### Density and mean nearest-neighbour distance of crystals of space group R-3m

This entry holds the density and mean nearest-neighbour distance of 19 crystals of space group R-3m, as calculated with PET-OMAD-S in UPET. The mean atomic masses were worked out from the formulas alone.

| crystal | density (g/cm³) | mean nearest-neighbour distance (Å) | mean atomic mass (u) |
|---|---|---|---|
| Sc2ZrB6 | 4.6 | 2.041 | 27.33 |
| Ti8C5 | 4.7 | 2.096 | 34.08 |
| Y2Sc5N7 | 4.9 | 2.278 | 35.76 |
| ZrNb2B6 | 6.7 | 2.009 | 37.99 |
| CoCuO2 | 6.7 | 1.851 | 38.62 |
| KYO2 | 4.2 | 2.409 | 40.00 |
| Sc3In2N5 | 6.2 | 2.261 | 43.45 |
| AlSbN2 | 6.4 | 2.181 | 44.19 |
| ZrNbN2 | 7.9 | 2.224 | 53.04 |
| LaCuO2 | 5.4 | 1.952 | 58.61 |
| SrAs2C | 3.1 | 2.121 | 62.37 |
| Ba2HN | 5.2 | 2.799 | 72.42 |
| LiCoTe2 | 6.5 | 2.656 | 80.27 |
| NaCuI2 | 5.3 | 2.921 | 85.08 |
| ZrHf2N2 | 11.5 | 2.236 | 95.24 |
| MgPb3S4 | 6.8 | 2.830 | 96.77 |
| Lu4Ag2AuRu | 12.3 | 2.912 | 151.71 |
| Sr2TlCdHg4 | 10.5 | 3.166 | 161.80 |
| TaW6Mo | 18.1 | 2.736 | 172.49 |

The largest mean nearest-neighbour distance in the table belongs to Sr2TlCdHg4 (3.166 Å), the smallest to CoCuO2 (1.851 Å). There is a tendency for mean nearest-neighbour distance and mean atomic mass to go up together, with some exceptions.

The tendency does not hold for Y2Sc5N7 and LaCuO2. Although Y2Sc5N7 has the larger mean nearest-neighbour distance, 2.278 Å compared with 1.952 Å, its mean atomic mass of 35.76 u is lower than the 58.61 u of LaCuO2. A further exception is KYO2 compared with SrAs2C. Although KYO2 has a larger mean nearest-neighbour distance (2.409 Å versus 2.121 Å), its mean atomic mass of 40.00 u is lower than the 62.37 u found for SrAs2C. The mean nearest-neighbour distance hardly separates NaCuI2 (2.921 Å) from Lu4Ag2AuRu (2.912 Å), while the mean atomic mass does: 85.08 u compared with 151.71 u.